For 18 crystals that contain indium, the formation energy, density and mean nearest-neighbour distance are given in the following table. The values were obtained from calculations with PBEsol in the unnamed plane-wave code. The column of mean atomic mass was not produced by the calculations. It is simply worked out from the formula.

```
crystal,structure,mean atomic mass (u),formation energy (eV/atom),density (g/cm³),mean nearest-neighbour distance (Å)
InSiPb,P6_3/mmc,116.70,0.342,8.1,3.020
In2O3,P-3m1,55.53,-1.493,7.5,2.157
MgHfIn2O6,P-3m1,52.84,-2.241,7.0,2.089
In5SbAsP3,R3m,86.37,-0.145,5.2,2.586
Ti4In2BO,P-3m1,55.99,-0.932,6.2,2.340
GaIn3Sb3As,Pmm2,106.80,-0.099,5.6,2.702
AlGa2In3As6,P31m,80.03,-0.240,5.2,2.501
InNiCu2,F-43m,75.15,-0.017,9.5,2.578
ZnIn2Te4,I-4,115.06,-0.322,5.8,2.694
Al5InAs6,P3m1,58.27,-0.379,4.1,2.472
GaInBiSb,P3m1,128.82,0.009,6.4,2.758
Ga3In2N5,R3m,50.88,-0.272,6.5,1.991
Ga2In4As3N3,P3m1,72.13,0.048,6.1,2.212
GaInCu2Se4,I-4,78.44,-0.428,5.7,2.420
AlGaInAs3,C222_1,72.72,-0.300,4.9,2.490
AlIn4P5,R3m,64.11,-0.264,4.4,2.486
TiIn3O6,R3,48.83,-1.923,6.6,2.052
Al2GaInSb2AsP,Cm,73.49,-0.201,4.6,2.490
```

- The smallest mean nearest-neighbour distance in this set, 1.991 Å, belongs to Ga3In2N5, and the largest mean nearest-neighbour distance, 3.020 Å, belongs to InSiPb.
- A higher mean atomic mass mostly goes with a larger mean nearest-neighbour distance in this table, but not in every case.
- Not all crystals follow the trend, as GaInCu2Se4 and AlGaInAs3 show. The mean atomic mass is higher for GaInCu2Se4 (78.44 u versus 72.72 u), but the mean nearest-neighbour distance of GaInCu2Se4, 2.420 Å, is smaller than that of AlGaInAs3, 2.490 Å.